# Crystals of space group Cmmm that contain selenium compared by minimum optical phonon frequency and mean nearest-neighbour distance

Calculations with PET-MAD-S 1.6 in UPET 0.3.1 give the minimum optical phonon frequency and mean nearest-neighbour distance shown here. The set holds 7 crystals of space group Cmmm that contain selenium.

```
crystal,min. optical phonon at Γ (cm⁻¹),mean nearest-neighbour distance (Å)
Cd6Te5Se,-37.3,2.955
ZnCd3Se4,-66.9,2.660
NbBiSe4,-117.0,2.623
NbSbSe4,-117.1,2.611
TaVSe5,-128.4,2.379
MoSeO6,-186.5,1.791
MoTe2Se9,-289.5,2.501
```

Compare the two ends. Cd6Te5Se shows the highest minimum optical phonon frequency, -37.3 cm⁻¹. MoTe2Se9 shows the lowest minimum optical phonon frequency, -289.5 cm⁻¹. In most cases, the minimum optical phonon frequency is higher when the mean nearest-neighbour distance is larger. This is a tendency, not a law. MoTe2Se9 goes against this. Its mean nearest-neighbour distance is larger than that of TaVSe5, 2.501 Å against 2.379 Å. Yet its minimum optical phonon frequency is lower: -289.5 cm⁻¹ against -128.4 cm⁻¹.

Look at the signs in this table. A negative frequency here stands for an imaginary one. Imaginary frequencies mean the structure is not stable in this form.